# Computed values for crystals of two elements: volume per atom and minimum direct gap

For 7 crystals of two elements we have calculated the volume per atom and minimum direct gap with mBEEF, using VASP, and the results are collected in the following table. One column stands apart: the mean atomic mass is fixed by the formula and is not a result of the calculations.

| crystal | structure | volume per atom (Å³) | minimum direct gap (eV) | mean atomic mass (u) |
|---|---|---|---|---|
| ZnTe | zinc blende | 29.19 | 1.637 | 96 |
| MgTe | P4_2/mnm | 35.22 | 3.412 | 76 |
| MgSe | zinc blende | 26.16 | 3.795 | 52 |
| Si7Sn | R3m | 21.57 | 0.878 | 39 |
| Al2Ru | Fddd | 13.59 | 1.251 | 52 |
| CdS | wurtzite | 25.83 | 1.892 | 72 |
| TiO2 | I4_1/amd | 11.39 | 2.926 | 27 |

A larger volume per atom mostly goes together with a higher mean atomic mass in this table, although some crystals depart from this. MgTe is an exception: its volume per atom is larger than that of ZnTe (35.22 Å³ against 29.19 Å³), yet its mean atomic mass is lower, 76 u against 96 u.